# A table of outward shift of the neighbours, density of states near the Fermi level and maximum shift of a host atom for point defects in crystals that contain indium

For 16 point defects in crystals that contain indium the table gives outward shift of the neighbours, density of states near the Fermi level and maximum shift of a host atom, each value calculated at the PBEsol level with VASP.

```
crystal    crystal structure                                                                        defect  mean outward shift of neighbours (Å)  DOS within 0.4 eV of the Fermi level (states/eV per atom)  max. shift of a host atom (Å)
In3SbPN                 P3m1                                            P-on-Sb antisite, cell of 24 atoms                                -0.199                                                       0.19                          0.345
ScIn3             Cu3Au type                                                  Sc vacancy, cell of 31 atoms                                -0.063                                                       0.47                          0.063
Ti4In2CN               P-3m1                                                  In vacancy, cell of 31 atoms                                -0.001                                                       0.53                          0.039
Na3In2Ag               Fd-3m                                           Na-on-In antisite, cell of 24 atoms                                 0.044                                                       0.37                          0.121
Al3InC3                P-6m2                                           Al-on-In antisite, cell of 28 atoms                                -0.194                                                       0.23                          0.194
InAg3                   Cmmm  Ag-on-In antisite, +0.5% biaxial strain in the (110) plane, cell of 32 atoms                                -0.021                                                       0.29                          0.034
YIn3N4                 Pm-3m                            N vacancy (next to 4 In and 2 Y), cell of 31 atoms                                 0.030                                                       0.14                          0.063
InTe               rock salt                                           In-on-Te antisite, cell of 32 atoms                                -0.060                                                       0.39                          0.060
Ti2InC              P6_3/mmc                                                   C vacancy, cell of 31 atoms                                 0.074                                                       0.47                          0.076
In2AuSb2                 P-1                                           Sb-on-Au antisite, cell of 30 atoms                                 0.217                                                       0.41                          0.398
InAg5SnSb               Pmm2                                           Sb-on-In antisite, cell of 32 atoms                                 0.039                                                       0.34                          0.098
InN                rock salt                                                   N vacancy, cell of 31 atoms                                 0.017                                                       0.09                          0.017
In2TeSe                 R-3m                                           Te-on-In antisite, cell of 28 atoms                                 0.086                                                       0.45                          0.116
AlIn2Sb2N               P3m1                                    In vacancy (4-fold site), cell of 23 atoms                                -0.493                                                       0.30                          0.562
InPd5As               P4/mmm                                                  In vacancy, cell of 27 atoms                                -0.031                                                       0.32                          0.050
In3Sb2As               P-3m1                            As-on-In antisite (next to 6 Sb), cell of 24 atoms                                -0.089                                                       0.48                          0.093
```

In this table the outward shift of the neighbours and the density of states near the Fermi level don't show any clear relation to each other. If you run down the column, the In vacancy in Ti4In2CN has the highest density of states near the Fermi level at 0.53 states/eV per atom, and the N vacancy in InN has the lowest at 0.09 states/eV per atom.